The table covers 7 films that contain selenium. Its columns give the electron affinity and minimum direct gap, as calculated with PBE+D3(BJ) in GPAW. Structure relaxation was done earlier, with r2SCAN.

```
crystal	crystal structure	film	electron affinity (eV)	minimum direct gap (eV)
MgSe(110)	zinc blende	10.5 Å	3.5	2.8
TlCuSe2(110)	I-42d	6.2 Å	4.7	0.2
BeSe(110)	zinc blende	20.1 Å	1.7	4.2
Na4SeS(101)	P4/mmm	3.8 Å	1.8	2.2
Zn2CdSeS2(11-20)	P3m1	3.9 Å	3.6	2.4
CdSe(10-10)	wurtzite	7.6 Å	4.3	1.4
MgCdSe2(11-20)	R3m	8.6 Å	4.0	2.0
```

Most crystals with a larger electron affinity show a smaller minimum direct gap. The tendency does not hold for MgSe(110) and Na4SeS(101). The electron affinity of MgSe(110) is larger: 3.5 eV against 1.8 eV. But its minimum direct gap is larger: 2.8 eV against 2.2 eV. Among these crystals, the minimum direct gap is largest for BeSe(110) and smallest for TlCuSe2(110). The values are 4.2 eV and 0.2 eV.